For 9 crystals of space group P6_3mc, the table gives lattice parameter c and formation energy. The values come from vdW-DF-cx calculations that I run in SIESTA.

| crystal | c (Å) | formation energy (eV/atom) |
|---|---|---|
| WTeSe | 13.432 | -0.22 |
| TaAgS2 | 15.051 | -0.97 |
| ZrTeSe | 13.402 | -1.04 |
| MoTeSe | 13.425 | -0.41 |
| GaInBiCl | 12.924 | -0.34 |
| WSeS | 12.683 | -0.76 |
| HfSiC2 | 11.177 | -0.07 |
| TiSiC2 | 10.709 | -0.12 |
| SnTeSe | 12.136 | -0.12 |

Of all the crystals here, HfSiC2 comes out with the highest formation energy (-0.07 eV/atom), while ZrTeSe has the lowest (-1.04 eV/atom). As a rule, though not a strict one, a crystal with a higher formation energy has a smaller lattice parameter c. WTeSe and WSeS go against this: WTeSe has the higher formation energy (-0.22 eV/atom against -0.76 eV/atom), yet its lattice parameter c is larger, 13.432 Å against 12.683 Å.